### Calculated formation energy, mean nearest-neighbour distance, density and density of states near the Fermi level of crystals that contain lanthanum

For 7 crystals that contain lanthanum I computed the formation energy, mean nearest-neighbour distance, density and density of states near the Fermi level with vdW-DF in SIESTA 5.4.2. The table gives the results.

| crystal | structure | formation energy (eV/atom) | mean nearest-neighbour distance (Å) | density (g/cm³) | DOS within 0.2 eV of the Fermi level (states/eV per atom) |
|---|---|---|---|---|---|
| LaNiAg | P-6m2 | −0.25 | 2.8427 | 7.2 | 0.72 |
| LaCuAg | P-6m2 | −0.27 | 2.8973 | 7.0 | 0.75 |
| LaZnAg | P-6m2 | −0.36 | 2.9712 | 6.8 | 0.81 |
| LiLaAg | P-6m2 | −0.19 | 2.9780 | 5.4 | 0.97 |
| LaAgAu | P-6m2 | −0.60 | 3.0100 | 9.4 | 0.85 |
| LaAu | Cmcm | −0.86 | 3.2138 | 9.5 | 0.82 |
| LaMg3 | Fm-3m | −0.13 | 3.2767 | 3.2 | 0.52 |

The highest density I found is that of LaAu (9.5 g/cm³). The lowest density is that of LaMg3 (3.2 g/cm³). In general, where the density is higher, the formation energy tends to be lower. One exception is LaNiAg: its density is higher than that of LaZnAg (7.2 g/cm³ against 6.8 g/cm³), yet its formation energy is higher (−0.25 eV/atom against −0.36 eV/atom).